Crystals that contain selenium: volume per atom and band gap

The volume per atom and band gap given here for 10 crystals that contain selenium came from HSE06 calculations run in the unnamed plane-wave code.

```
crystal             volume per atom (Å³)  band gap (eV)
PdPt3Se8 (R-3)                    19.661           0.00
In2Cu2TeSeS2 (P1)                 24.450           0.46
MgGeSe3 (R-3)                     22.336           0.56
Cd6SeS5 (P-62m)                   21.038           1.46
MgAg2SiSe4 (I-42m)                25.375           1.78
AlInCu2SeS3 (P1)                  20.844           1.93
Li2HgSiSe4 (Aem2)                 24.422           2.68
Zn3Be3Te4Se2 (P1)                 23.658           2.73
SrAlGaSe4 (P4/nbm)                27.153           2.76
Cu4SeC4S3N4 (R3m)                 18.552           3.40
```

Of all entries, SrAlGaSe4 had the largest volume per atom, at 27.153 Å³, and Cu4SeC4S3N4 the smallest, at 18.552 Å³. The volume per atom and the band gap showed no clear relation in this table.

Although In2Cu2TeSeS2 and Li2HgSiSe4 were close in volume per atom, at 24.450 Å³ and 24.422 Å³, their band gaps of 0.46 eV and 2.68 eV were clearly apart. The 4 crystals that contain sulfur averaged 21.221 Å³ in volume per atom, while all other crystals averaged 23.767 Å³.